Computed mean nearest-neighbour distance, density and formation energy across crystals that contain aluminium

The values below are mean nearest-neighbour distance, density and formation energy of 17 crystals that contain aluminium, computed with PBE as implemented in CP2K. The mean atomic mass is not a calculated result but follows from the formula.

| crystal | mean nearest-neighbour distance (Å) | mean atomic mass (u) | density (g/cm³) | formation energy (eV/atom) |
|---|---|---|---|---|
| LiAlS2 (Pmmm) | 2.38 | 24.51 | 1.88 | -0.90 |
| Al8P3N5 (P3m1) | 2.02 | 23.68 | 2.82 | -0.87 |
| AlN (zinc blende) | 1.91 | 20.49 | 3.20 | -1.44 |
| Al5SbAs2P2 (I-4m2) | 2.46 | 46.85 | 3.29 | -0.45 |
| CaAl2Ga2 (Imm2) | 2.72 | 46.70 | 3.69 | -0.29 |
| Al2GaAs2P (P3m1) | 2.44 | 50.75 | 3.70 | -0.50 |
| Ti5Al2C3 (R-3m) | 2.26 | 32.93 | 4.12 | -0.80 |
| ScAlGa2O6 (P4/mmm) | 2.02 | 30.74 | 4.31 | -1.48 |
| AlIn3As2P2 (R3m) | 2.54 | 72.90 | 4.55 | -0.32 |
| ScAl2Ga3N6 (P3m1) | 1.95 | 32.68 | 4.55 | -0.97 |
| Al4GaIn2Sb7 (Imm2) | 2.72 | 89.97 | 4.67 | -0.16 |
| Sc5Al2As7 (C2/m) | 2.68 | 57.37 | 4.69 | -1.01 |
| Ti4AlSi4Ge3 (C2) | 2.59 | 45.72 | 4.98 | -0.44 |
| ScAlGa2O6 (R3) | 1.94 | 30.74 | 5.00 | -2.49 |
| AlGa2In3Sb6 (P1) | 2.74 | 103.45 | 5.14 | -0.14 |
| Al2GaCo2 (P3m1) | 2.42 | 48.31 | 5.88 | -0.37 |
| TaAlB4 (Pmmm) | 1.96 | 41.86 | 7.89 | -0.33 |

The formation energy ranges from -2.49 eV/atom for ScAlGa2O6 (R3) to -0.14 eV/atom for AlGa2In3Sb6. Most crystals with a higher formation energy also show a larger mean nearest-neighbour distance, although the pattern is not strict. Against this tendency, TaAlB4 combines a higher formation energy than Sc5Al2As7 (-0.33 eV/atom against -1.01 eV/atom) with a mean nearest-neighbour distance that is smaller (1.96 Å against 2.68 Å). For the 4 crystals that contain scandium, the mean formation energy comes to -1.49 eV/atom. The remaining crystals average -0.54 eV/atom. Calculations like these do not tell whether every listed crystal can be made. Some have never been made and exist only on paper.